This memo reports Young's modulus and minimum optical phonon frequency for 14 crystals that contain boron. All values come from MACE-MPA-0 calculations in MACE.

| crystal | structure | Young's modulus (GPa) | min. optical phonon at Γ (cm⁻¹) |
|---|---|---|---|
| VFeB8 | P2/m | 528.93 | 251 |
| NbVBC | R3m | 418.42 | 199 |
| BAsO4 | I-4 | 95.22 | 184 |
| Fe3NiB4 | Imm2 | 353.17 | 167 |
| MnFeB2 | Pmc2_1 | 378.91 | 156 |
| CrNi2B3 | Amm2 | 310.12 | 126 |
| ZrTa2B3 | P-3m1 | 363.58 | 121 |
| HfCoB | P-62m | 306.33 | 109 |
| TaMn2B6 | P6/mmm | 414.27 | 106 |
| Fe2NiPtB4 | Pm | 183.06 | 92 |
| FePdB2 | Imma | 149.55 | 84 |
| BaSrLi8B4O12 | Cmmm | 77.63 | 72 |
| Ti4In2BO | P-3m1 | 146.14 | 60 |
| InB3Sb2P2 | Pm | 65.78 | 51 |

In general, where the minimum optical phonon frequency is higher, the Young's modulus is higher too. BAsO4 and TaMn2B6 go the other way. BAsO4 has the higher minimum optical phonon frequency, 184 cm⁻¹ against 106 cm⁻¹, and still its Young's modulus is lower, 95.22 GPa against 414.27 GPa. VFeB8 tops the table in minimum optical phonon frequency with 251 cm⁻¹. InB3Sb2P2 sits at the bottom with 51 cm⁻¹.

Some of these crystals exist only on paper, and calculations of this kind do not show whether all of them can be made.